# Computed density and minimum direct gap of selected crystals of space group R3m

Below are the density and minimum direct gap of 7 crystals of space group R3m. All values were calculated with PBEsol in VASP 6.6.1.

| crystal | density (g/cm³) | minimum direct gap (eV) |
|---|---|---|
| Al5Ga2N7 | 4.1 | 2.961 |
| LiInH2F2 | 4.1 | 2.697 |
| Mg4CdS5 | 2.7 | 2.226 |
| Zn3SeS2 | 4.6 | 1.543 |
| Y2Al2Ga3N7 | 6.1 | 1.272 |
| MgCd3HgS5 | 4.9 | 0.657 |
| Al2In5As5P2 | 4.9 | 0.192 |

As a tendency, the density decreases as the minimum direct gap increases, so crystals with a larger minimum direct gap mostly show a lower density. Al5Ga2N7 goes against this tendency: its minimum direct gap is larger than that of Mg4CdS5 (2.961 eV against 2.226 eV), yet its density is higher (4.1 g/cm³ against 2.7 g/cm³). The density of Y2Al2Ga3N7, 6.1 g/cm³, is the highest value in the table, and that of Mg4CdS5, 2.7 g/cm³, is the lowest. Grouping the crystals shows that the 3 which contain aluminium reach a mean density of 5.0 g/cm³, against 4.1 g/cm³ for the others.